## Calculated surface energy, work function and density of states near the Fermi level of films with (100) faces

Here we collect calculated values of the surface energy, work function and density of states near the Fermi level for 16 films with (100) faces. Every value comes from r2SCAN calculations run in VASP.

```
crystal         crystal structure    film  surface energy (J/m²)  work function (eV)  DOS within 0.2 eV of the Fermi level (states/eV per atom)
InBiS2(100)                P2_1/m  12.5 Å                    0.3               4.534                                                       0.11
KHg2(100)                    Imma  10.2 Å                    0.3               2.917                                                       0.48
La4InTe3(100)              I4/mmm   9.6 Å                    0.5               3.046                                                       0.47
BaPdSiGe2(100)               I4mm   4.5 Å                    0.7               3.535                                                       0.57
SrCu2As2(100)              I4/mmm   8.3 Å                    0.8               3.484                                                       0.26
GaNiPdAs(100)              Pmn2_1   3.5 Å                    1.0               4.560                                                       0.42
ThCoSi3(100)                 I4mm  12.4 Å                    1.4               3.937                                                       0.37
ThOsSi3(100)                 I4mm  10.5 Å                    1.6               4.132                                                       0.37
ZrNiP2(100)                P4/nmm   7.2 Å                    1.7               4.580                                                       0.61
Cu2Pt(100)                 I4/mmm   6.9 Å                    2.0               4.546                                                       0.43
TaWMoSi6(100)                Fmm2   6.8 Å                    2.3               4.178                                                       0.73
VNi2(100)                    Immm   7.5 Å                    2.8               4.406                                                       0.97
TiW(100)                     Cmmm   6.3 Å                    2.9               3.793                                                       1.60
Nb5W2(100)                 I4/mmm   8.0 Å                    3.0               3.751                                                       0.92
Ta2Ni3(100)                P4/nmm   9.4 Å                    3.1               4.215                                                       0.79
Nb2C(100)                    Pnma   5.4 Å                    3.2               3.310                                                       0.93
```

For the density of states near the Fermi level, the extremes are TiW(100) (1.60 states/eV per atom) and InBiS2(100) (0.11 states/eV per atom), the former being the highest and the latter the lowest. There is a tendency, rather than a strict rule, for a higher density of states near the Fermi level to accompany a higher surface energy. Compare KHg2(100) with ThCoSi3(100). The density of states near the Fermi level is 0.48 states/eV per atom for KHg2(100) and 0.37 states/eV per atom for ThCoSi3(100), so KHg2(100) has the higher density of states near the Fermi level, but its surface energy is lower: 0.3 J/m² against 1.4 J/m². A further exception is BaPdSiGe2(100), which has a higher density of states near the Fermi level than ThOsSi3(100) (0.57 states/eV per atom compared with 0.37 states/eV per atom) but a lower surface energy (0.7 J/m² compared with 1.6 J/m²). The 3 crystals that contain tungsten have a mean density of states near the Fermi level of 1.08 states/eV per atom, the others a mean of 0.52 states/eV per atom.